## Calculated elastic constant C44, longitudinal speed of sound, Debye temperature and Young's modulus: crystals that contain nickel

The following 15 crystals that contain nickel are listed with their elastic constant C44, longitudinal speed of sound, Debye temperature and Young's modulus, as calculated in MACE 0.3.16 with MACE-MPA-0.

| crystal | structure | C44 (GPa) | longitudinal speed of sound (km/s) | elastic Debye temperature (K) | Young's modulus (GPa) |
|---|---|---|---|---|---|
| Ni2CuTe4 | spinel | 25.69 | 3.61 | 204.9 | 58.4 |
| InNiCuAg | P4/mmm | 69.83 | 3.93 | 236.5 | 78.6 |
| CoNiS2 | P-3m1 | 7.89 | 4.86 | 240.8 | 46.4 |
| NiMoGe | I4mm | 45.66 | 4.78 | 257.4 | 87.5 |
| InNi3Bi | P-6m2 | 36.33 | 3.91 | 258.4 | 103.1 |
| FeNi3Pt4 | P-4m2 | 99.72 | 4.72 | 322.3 | 219.3 |
| Fe5NiRh4 | P4/m | 108.08 | 5.29 | 331.4 | 140.7 |
| NiCu | P4/mmm | 105.28 | 5.18 | 396.3 | 167.6 |
| Ni3RuSi8 | P4/mmm | 58.77 | 6.65 | 399.5 | 113.1 |
| Al3NiPtRu | P4mm | 95.34 | 5.68 | 409.0 | 202.0 |
| NiIr2Ru | P3m1 | 119.01 | 5.51 | 412.6 | 378.8 |
| FeCoNi | I4mm | 106.42 | 5.62 | 431.9 | 189.4 |
| CoNi2Ru | P3m1 | 86.78 | 5.94 | 472.7 | 264.4 |
| CoNiRu2 | P-6m2 | 114.01 | 6.26 | 489.0 | 319.5 |
| ScNiP | half-Heusler | 75.86 | 6.79 | 497.4 | 174.7 |

Of the crystals listed, NiIr2Ru has the highest elastic constant C44 and CoNiS2 the lowest. Crystals with a higher Young's modulus mostly have a higher elastic constant C44 as well. CoNi2Ru and Fe5NiRh4 depart from this. The Young's modulus of CoNi2Ru is higher (264.4 GPa against 140.7 GPa), but its elastic constant C44 is lower (86.78 GPa against 108.08 GPa).